What you see in the table are the band gaps of 8 crystals of space group C2, calculated with MGGAC using VASP. Before any of this, the structures had already been relaxed with r2SCAN. We didn't compute the mean atomic mass. It is set by the formula of each crystal.

```
crystal,mean atomic mass (u),band gap (eV)
Na2Al2SeS3,34,4.829
KInP2S7,40,3.075
Al2Ag2SeS3,56,2.805
Zn4Si3GeAs8,64,0.000
Zn2Si2SbAs3,67,1.562
Zn4SiGe3As8,69,0.000
Al2Au2SeS3,78,2.522
Zn2Si2Sb3As,78,1.371
```

The band gap and the mean atomic mass mostly pull in opposite directions here. Where the band gap is larger, the mean atomic mass is usually lower. One pair that breaks the pattern is Al2Au2SeS3 and Zn4Si3GeAs8. The band gap of Al2Au2SeS3 is 2.522 eV and that of Zn4Si3GeAs8 is 0.000 eV, yet the mean atomic mass of Al2Au2SeS3, 78 u, is higher than the 64 u of Zn4Si3GeAs8. Group the crystals into those that contain sulfur, 4 of them, and the others. The mean band gap is 3.308 eV for the first group and 0.733 eV for the second.